The table lists the in-plane Young's modulus, mean nearest-neighbour distance and band gap of 6 sheets that contain tin. All values were calculated with r2SCAN in the unnamed plane-wave code.

| crystal | in-plane Young's modulus (N/m) | mean nearest-neighbour distance (Å) | band gap (eV) |
|---|---|---|---|
| SnPbSeS | 49 | 2.653 | 1.6 |
| PbSnS2 | 50 | 2.593 | 1.8 |
| Zr3SnS8 | 69 | 2.573 | 0.4 |
| NbSnS4 | 69 | 2.501 | 0.0 |
| SnS2 | 74 | 2.575 | 2.0 |
| SiSnSe2S2 | 83 | 2.439 | 0.6 |

Of all the crystals, SiSnSe2S2 has the highest in-plane Young's modulus. It is 83 N/m. At the other end stands SnPbSeS, with 49 N/m. Sort the crystals by mean nearest-neighbour distance. The in-plane Young's modulus then mostly falls. So a larger mean nearest-neighbour distance tends to mean a lower in-plane Young's modulus. SnS2 has a larger mean nearest-neighbour distance than NbSnS4 (2.575 Å against 2.501 Å). Yet its in-plane Young's modulus is higher: 74 N/m against 69 N/m.